To get a feel for how such data can be read, we start from a table of 6 crystals with the wurtzite structure. Their band gaps were calculated with PW91 in Quantum ESPRESSO. For these calculations we started from crystal structures that had been relaxed with PBEsol. The mean atomic mass in the table is not a result of the calculations. It follows directly from the chemical formula.

| crystal | mean atomic mass (u) | band gap (eV) |
|---|---|---|
| AlAs | 51.0 | 1.7 |
| AlN | 20.5 | 4.2 |
| InN | 64.4 | 0.0 |
| MoN | 55.0 | 0.0 |
| BeO | 12.5 | 7.7 |
| WN | 98.9 | 0.0 |

In most cases, the crystal with the larger band gap of a pair is also the one whose mean atomic mass is lower, so one property tends to fall as the other rises.